Here we compare 7 films with (010) faces. For each one the table gives the mean nearest-neighbour distance, minimum direct gap and electron affinity. The values come from r2SCAN calculations in VASP 6.6.1.

| crystal | crystal structure | film | mean nearest-neighbour distance (Å) | minimum direct gap (eV) | electron affinity (eV) |
|---|---|---|---|---|---|
| Sc3In2N5(010) | Immm | 9.1 Å | 2.24 | 1.7 | 2.405 |
| Ti2N2O(010) | Cc | 7.7 Å | 1.88 | 2.0 | 4.497 |
| KTlO(010) | C2/m | 3.6 Å | 2.44 | 2.0 | 2.244 |
| MgZnO2(010) | Pmc2_1 | 16.8 Å | 1.94 | 2.1 | 3.015 |
| TiO2(010) | Pbca | 4.6 Å | 1.83 | 3.8 | 4.665 |
| ZrHfO4(010) | Pc | 15.7 Å | 2.02 | 4.3 | 3.333 |
| PbF2(010) | Pnma | 3.9 Å | 2.29 | 5.3 | 1.846 |

The electron affinity of TiO2(010) is 4.665 eV. This is the largest value here. The smallest value belongs to PbF2(010), at 1.846 eV. The table shows a trend. The mean nearest-neighbour distance is usually smaller in crystals whose electron affinity is larger. An exception is KTlO(010) against PbF2(010): KTlO(010) has the larger electron affinity of the two (2.244 eV against 1.846 eV), yet its mean nearest-neighbour distance of 2.44 Å is larger than that of PbF2(010) (2.29 Å).